12 films with (100) faces that contain oxygen listed. Their minimum direct gap, electron affinity and ionisation energy were calculated with HSE06, run in the unnamed plane-wave code. Note on geometry. Relaxed earlier with PBE, a different method.

| crystal | crystal structure | film | minimum direct gap (eV) | electron affinity (eV) | ionisation energy (eV) |
|---|---|---|---|---|---|
| SnO2(100) | P4_2/nmc | 7.2 Å | 1.767 | 6.1 | 7.7 |
| Mg2SnO4(100) | Pbam | 13.0 Å | 3.310 | 4.4 | 7.6 |
| MgZn3Cd2O6(100) | C2 | 15.2 Å | 2.219 | 4.4 | 6.6 |
| PbSbClO2(100) | Cmcm | 11.4 Å | 2.749 | 4.0 | 6.8 |
| NbAlO4(100) | C2/m | 11.7 Å | 4.898 | 3.9 | 8.8 |
| ZrO2(100) | Pca2_1 | 13.3 Å | 5.130 | 3.1 | 8.3 |
| SrCaTi2O6(100) | I-42m | 10.9 Å | 4.098 | 3.1 | 7.2 |
| SrZrTiPbO6(100) | I-4 | 11.4 Å | 3.889 | 2.7 | 6.6 |
| Sr2ZrTiO6(100) | I4/m | 11.4 Å | 4.531 | 2.5 | 7.0 |
| Sr2HfSnO6(100) | I4/m | 5.8 Å | 4.416 | 2.0 | 6.3 |
| SrTiO3(100) | I4/mcm | 5.6 Å | 4.676 | 1.8 | 6.4 |
| Al2O3(100) | Pbcn | 7.1 Å | 5.603 | 1.6 | 7.2 |

SnO2(100) has the largest electron affinity in the table, 6.1 eV. Al2O3(100) has the smallest, 1.6 eV. Trend: larger electron affinity, smaller minimum direct gap. It holds for most rows, not all. ZrO2(100) and Sr2HfSnO6(100) go against this. Electron affinity: 3.1 eV for ZrO2(100), 2.0 eV for Sr2HfSnO6(100). Minimum direct gap: 5.130 eV for ZrO2(100), 4.416 eV for Sr2HfSnO6(100). So ZrO2(100) has the larger electron affinity but the larger minimum direct gap. Same for NbAlO4(100) and SrZrTiPbO6(100). NbAlO4(100) has the larger electron affinity, 3.9 eV against 2.7 eV. Its minimum direct gap of 4.898 eV is still larger than the 3.889 eV of SrZrTiPbO6(100). Average electron affinity: 2.4 eV over the 5 crystals that contain strontium, 3.9 eV over all others.